## Crystals of four elements compared by longitudinal speed of sound, elastic constant C12, elastic constant C33 and elastic constant C13

For 8 crystals of four elements the table gives longitudinal speed of sound, elastic constant C12, elastic constant C33 and elastic constant C13. The numbers were calculated with SevenNet-0, run in SevenNet.

| crystal | structure | longitudinal speed of sound (km/s) | C12 (GPa) | C33 (GPa) | C13 (GPa) |
|---|---|---|---|---|---|
| YFeNi3Pt | P-6m2 | 4.80 | 111.1 | 270.41 | 116.89 |
| LiTi2InO6 | R3 | 6.47 | 103.8 | 174.06 | 66.84 |
| Sr2TiNbO6 | P4/mmm | 7.17 | 97.5 | 287.84 | 99.54 |
| GaB4AsP4 | R3m | 7.06 | 87.7 | 219.39 | 85.51 |
| Cu7HgTe2S6 | P3m1 | 3.88 | 68.2 | 109.00 | 62.08 |
| InB3Sb2P2 | R3m | 4.89 | 58.4 | 180.95 | 63.40 |
| AlAuTeSe | R3m | 3.04 | 57.8 | 48.78 | 27.45 |
| Mg2Cd2TeSe3 | P3m1 | 3.67 | 34.5 | 66.30 | 30.10 |

Crystals with a higher longitudinal speed of sound tend to have a higher elastic constant C33 as well, though not in every case. The trend fails for LiTi2InO6 and YFeNi3Pt. LiTi2InO6 leads in longitudinal speed of sound, 6.47 km/s to 4.80 km/s, and yet its elastic constant C33 of 174.06 GPa is lower than the 270.41 GPa of YFeNi3Pt. One limit of these calculations is that they do not show whether the crystals can be made. Some of them are purely on paper.